# Crystals of space group Fm-3m that contain hydrogen: calculated lattice parameter a and density

I calculated lattice parameter a and density for 6 crystals of space group Fm-3m that contain hydrogen with PET-OMAD-S, using UPET. The results are collected in the table below. Unlike the other values, the mean atomic mass follows from the formula alone.

```
crystal  mean atomic mass (u)   a (Å)  density (g/cm³)
Mg2FeH6                  12.3  6.3360              2.9
ScBiH6                   32.5  8.1183              3.2
AlBiH6                   30.3  7.6688              3.6
Sr2FeH6                  26.3  7.3362              4.0
GaBiH6                   35.6  7.6432              4.2
InBiH6                   41.2  7.9989              4.3
```

Crystals with a larger lattice parameter a mostly have a higher mean atomic mass as well. This does not hold for ScBiH6 and GaBiH6. Although ScBiH6 has the larger lattice parameter a (8.1183 Å against 7.6432 Å), its mean atomic mass of 32.5 u is lower than that of GaBiH6, 35.6 u. For the series AlBiH6 7.6688 Å, GaBiH6 7.6432 Å, InBiH6 7.9989 Å, in which one element moves down its group, I find that the lattice parameter a goes up at some steps and down at others. I find the largest lattice parameter a for ScBiH6 (8.1183 Å) and the smallest for Mg2FeH6 (6.3360 Å).